The table lists the minimum optical phonon frequency and Young's modulus of 12 crystals of space group Amm2, calculated with PET-OMAD-S in UPET 0.3.1. Mean atomic mass is derived from composition and is not a calculated result.

| crystal | min. optical phonon at Γ (cm⁻¹) | Young's modulus (GPa) | mean atomic mass (u) |
|---|---|---|---|
| TiSi3C4 | 175.1 | 268.09 | 23 |
| MoSiO5 | 123.0 | 225.49 | 29 |
| Ti2NbCN2 | 133.0 | 396.11 | 38 |
| Si7Sn | 47.8 | 105.70 | 39 |
| HfV3Si8 | 138.4 | 218.14 | 46 |
| YNbSi4 | 150.1 | 197.08 | 49 |
| Zr2TiTaSi8 | 127.2 | 225.26 | 53 |
| GeSn4C3 | 63.9 | 131.43 | 73 |
| Y3Mg3Ag2Hg | 48.9 | 52.64 | 84 |
| TaW3N4 | 118.0 | 376.50 | 99 |
| ZrHf3As3C | 67.7 | 186.57 | 108 |
| La2CdPb | 46.2 | 48.69 | 149 |

Ti2NbCN2 has the highest Young's modulus in the table (396.11 GPa), La2CdPb the lowest Young's modulus (48.69 GPa). As a rule, the minimum optical phonon frequency is higher where the Young's modulus is higher. TaW3N4 is an exception: its Young's modulus is higher than that of YNbSi4 (376.50 GPa against 197.08 GPa), yet its minimum optical phonon frequency is lower (118.0 cm⁻¹ against 150.1 cm⁻¹). Of the crystals, 3 contain titanium. Their mean Young's modulus is 296.49 GPa, against 171.36 GPa for the rest.